Calculations with HSE06 in Quantum ESPRESSO 7.5 provided the minimum direct gaps of 14 crystals that contain bromine, which are summarized in the table below. The geometries were taken from an earlier relaxation with PBEsol. The mean atomic mass requires no calculation of the crystal. It is obtained from the formula alone.

| crystal | structure | minimum direct gap (eV) | mean atomic mass (u) |
|---|---|---|---|
| LiBr | wurtzite | 6.038 | 43.42 |
| LiBr | rock salt | 6.352 | 43.42 |
| K2BrCl | C2/m | 5.844 | 48.39 |
| Sr2H2BrCl | P4mm | 4.973 | 48.77 |
| KBr | rock salt | 5.546 | 59.50 |
| LiAg2BrCl2 | P3m1 | 3.116 | 62.25 |
| K2PdBr3Cl | Amm2 | 2.551 | 65.68 |
| RbBr | rock salt | 5.494 | 82.69 |
| Cs2PdBr3Cl | Amm2 | 2.847 | 92.49 |
| AgBr | rock salt | 3.784 | 93.89 |
| LaBr3 | P6_3/m | 4.571 | 94.66 |
| CsBr | rock salt | 5.495 | 106.41 |
| CsHgBr3 | P6_3/mmc | 2.562 | 114.64 |
| CsHgBr3 | P6_3mc | 2.562 | 114.64 |

- At the upper end of the minimum direct gap column stands LiBr (rock salt) with 6.352 eV. At the lower end stands K2PdBr3Cl with 2.551 eV.
- There is a general tendency for the minimum direct gap to be smaller in crystals whose mean atomic mass is higher.
- Not every pair follows the rule. For CsBr the mean atomic mass is 106.41 u and for LiAg2BrCl2 it is 62.25 u, yet the minimum direct gap of CsBr (5.495 eV) is larger than that of LiAg2BrCl2 (3.116 eV).
- Along the series KBr 5.546 eV, RbBr 5.494 eV, CsBr 5.495 eV, the steps down the group do not all shift the minimum direct gap the same way.